For 9 point defects in crystals that contain selenium, the table shows gap between filled and empty levels and maximum atomic spin moment. These are results of HSE06 calculations run in VASP. The structures used here were relaxed in advance at the r2SCAN+rVV10 level.

| crystal | crystal structure | defect | gap between filled and empty levels (eV) | max. spin moment of an atom (μB) |
|---|---|---|---|---|
| Mo2Te3Se | P3m1 | Te vacancy (site 3 of 3), cell of 23 atoms | 0.3 | 0.039 |
| WMo2Te4Se2 | P3m1 | P-doped, cell of 63 atoms | 0.5 | 0.196 |
| GeBi4Se7 | P-3m1 | Sn-doped, cell of 36 atoms | 0.3 | 0.213 |
| SnSe2 | CdI2 type | Cu-doped, cell of 27 atoms | 0.0 | 0.280 |
| ZrSe2 | CdI2 type | Ru-doped, cell of 27 atoms | 0.4 | 1.563 |
| MoSe2 | P6_3/mmc | Co-doped, cell of 24 atoms | 0.2 | 1.903 |
| HfSe2 | CdI2 type | Mo-doped, cell of 27 atoms | 0.0 | 2.064 |
| WSe2 | P6_3/mmc | Fe-doped, cell of 24 atoms | 0.1 | 3.096 |
| InSe | P-6m2 | 6.25% Fe | 0.0 | 3.301 |

On the whole, the maximum atomic spin moment is smaller where the gap between filled and empty levels is larger. Not every pair follows the tendency. Co-doped MoSe2 has a larger gap between filled and empty levels than Cu-doped SnSe2 (0.2 eV and 0.0 eV), but its maximum atomic spin moment is larger (1.903 μB and 0.280 μB). At the top of the range in maximum atomic spin moment stands InSe with 6.25% Fe, with 3.301 μB. At the bottom stands the Te vacancy in Mo2Te3Se, with 0.039 μB.